We report the bulk modulus, volume per atom, minimum optical phonon frequency and Young's modulus of 13 crystals that contain bromine. The values were obtained from PET-OMat-S+D3(BJ) calculations in UPET.

```
crystal       structure  bulk modulus (GPa)  volume per atom (Å³)  min. optical phonon at Γ (cm⁻¹)  Young's modulus (GPa)
Ti2BrN2Cl          Pmm2                47.4                 17.24                            77.65                   83.4
Zr2BrN2Cl          Pmm2                41.8                 20.41                            57.91                   73.2
Re3Te2Se2Br         P-1                32.7                 24.97                            41.89                   42.6
Zn2PBr              R3m                35.6                 23.32                            46.07                   37.1
Sb2S2IBr         Pmn2_1                22.1                 27.50                            30.03                   29.6
BaSbBr             Fdd2                26.1                 38.15                            38.27                   25.8
GaAgBr4            C2/m                20.6                 26.88                            41.47                   23.9
MgHgBr2Cl2           Cm                19.8                 26.35                            48.66                   21.5
ScAgBr4            P2/m                17.6                 28.02                            38.60                   20.6
NbBr2Cl2             Cm                14.3                 27.21                            39.10                   19.9
Cs3La3Si2Br4         Cc                19.1                 39.83                            22.54                   19.2
GaAuBr4            C2/m                14.4                 28.76                           −73.88                   18.8
Bi2I5Br              Cm                10.2                 41.43                            32.34                   14.4
```

In most cases, the crystals with the higher minimum optical phonon frequency have the smaller volume per atom. A departure from this pattern appears for Bi2I5Br and GaAuBr4. The minimum optical phonon frequency is higher for Bi2I5Br (32.34 cm⁻¹) than for GaAuBr4 (−73.88 cm⁻¹), yet the volume per atom is larger for Bi2I5Br (41.43 Å³) than for GaAuBr4 (28.76 Å³).

BaSbBr and Sb2S2IBr likewise run against the tendency. With 38.27 cm⁻¹, BaSbBr has a higher minimum optical phonon frequency than Sb2S2IBr, which has 30.03 cm⁻¹. Nevertheless, the volume per atom of BaSbBr is larger: 38.15 Å³ versus 27.50 Å³. The minimum optical phonon frequency is almost equal for BaSbBr (38.27 cm⁻¹) and ScAgBr4 (38.60 cm⁻¹), whereas the volume per atom is 38.15 Å³ and 28.02 Å³, respectively. Negative entries in the table denote imaginary phonon frequencies. An imaginary frequency shows that the structure is not stable in this form. Calculations of this kind do not show whether all of these crystals can be made. Some of them exist only on paper.